## Calculated surface energy and mean nearest-neighbour distance for films with (0001) faces

The table lists the surface energy and mean nearest-neighbour distance of 9 films with (0001) faces, all calculated with MACE-MPA-0 in MACE.

| crystal | crystal structure | film | surface energy (J/m²) | mean nearest-neighbour distance (Å) |
|---|---|---|---|---|
| Bi(0001) | R-3m | 15.5 Å | 0.16 | 3.0819 |
| GeO2(0001) | P3_221 | 9.5 Å | 0.49 | 1.7566 |
| Sr3CrN3(0001) | P6_3/m | 10.5 Å | 0.54 | 2.1051 |
| Ag(0001) | P6_3/mmc | 16.9 Å | 0.70 | 2.9396 |
| In2O3(0001) | R-3c | 4.8 Å | 1.15 | 2.0549 |
| Zr3Hf(0001) | P6_3/mmc | 10.2 Å | 1.51 | 3.0577 |
| AlCo2Si2(0001) | P-3m1 | 13.9 Å | 1.65 | 2.2905 |
| NbCo3(0001) | P6_3/mmc | 4.1 Å | 2.19 | 2.4610 |
| Co(0001) | P6_3/mmc | 4.0 Å | 2.22 | 2.4460 |

Ordering the crystals by surface energy does not bring the mean nearest-neighbour distance into any recognisable order. For the 3 crystals that contain cobalt, the mean surface energy comes to 2.02 J/m². The remaining crystals average 0.76 J/m². The highest surface energy belongs to Co(0001) (2.22 J/m²) and the lowest to Bi(0001) (0.16 J/m²).